### Band gap, ionisation energy and electron affinity across a set of films that contain aluminium

The values in this table were calculated, not taken from elsewhere: band gap, ionisation energy and electron affinity for 7 films that contain aluminium, from LDA runs in CP2K 2026.2. Before these runs, the structures had already been relaxed with PBEsol.

```
crystal,crystal structure,film,band gap (eV),ionisation energy (eV),electron affinity (eV)
AlGa3As3P(11-20),R3m,6.0 Å,0.210,5.258,5.05
AlGa2As2P(11-20),P3m1,5.9 Å,0.253,5.330,5.08
Al5As4P(100),I-4,17.8 Å,0.421,4.869,4.45
Al7As5P2(110),–,"14 Å, P at the surface",0.798,5.538,4.74
Sc2AlN3(001),Immm,9.2 Å,0.801,3.629,2.83
Al2PN(11-20),P3m1,8.6 Å,1.042,5.143,4.10
GaAlN2(11-20),P3m1,6.3 Å,2.255,6.136,3.88
```

The electron affinity and the band gap tended to move in opposite directions: where the electron affinity was larger, the band gap was mostly smaller. AlGa2As2P(11-20) and AlGa3As3P(11-20) did not fit this. The electron affinity of AlGa2As2P(11-20) was larger (5.08 eV against 5.05 eV), but its band gap was larger, 0.253 eV against 0.210 eV. For the 3 crystals that contain nitrogen, the band gap averaged 1.366 eV, compared with 0.420 eV for the remaining ones.